Comparing crystals that contain indium by volume per atom and band gap

Below you will find 10 crystals that contain indium. Their volume per atom and band gap were calculated with GAM, and VASP was the program used. Unlike the other columns, the mean atomic mass comes from the formula alone, not from the calculations.

\begin{tabular}{lrrr}
\hline
crystal & volume per atom (Å³) & band gap (eV) & mean atomic mass (u) \\
\hline
Co3InN (Pm-3m) & 11.6 & 0.0 & 61.1 \\
In2Ru (P4/mmm) & 22.3 & 0.0 & 110.2 \\
InCo4Sn2Sb (I4/mmm) & 17.4 & 0.0 & 88.7 \\
In2Co6CN (Fm-3m) & 11.5 & 0.0 & 60.9 \\
Y3Sc2InN6 (P-3m1) & 13.6 & 0.5 & 46.3 \\
InGaZnO4 (R3m) & 12.4 & 1.4 & 44.8 \\
LiIn2AgS4 (I-4) & 25.1 & 1.7 & 59.1 \\
In2Ge2O7 (C2/m) & 13.6 & 1.9 & 44.3 \\
Na2InH4O4F (P4/nmm) & 13.1 & 3.1 & 20.7 \\
Na2InH4ClO4 (P4/nmm) & 13.9 & 3.4 & 22.0 \\
\hline
\end{tabular}

On average, the band gap is 2.5 eV for the 4 crystals that contain oxygen and 0.4 eV for the remaining ones. As a general pattern, the mean atomic mass tends to be lower where the band gap is larger. Some crystals may not follow it. Looking closely, LiIn2AgS4 and Y3Sc2InN6 do not fit the pattern. The band gap is 1.7 eV for LiIn2AgS4 and 0.5 eV for Y3Sc2InN6, while the mean atomic mass is 59.1 u for LiIn2AgS4 and 46.3 u for Y3Sc2InN6, so the mean atomic mass of LiIn2AgS4 is higher.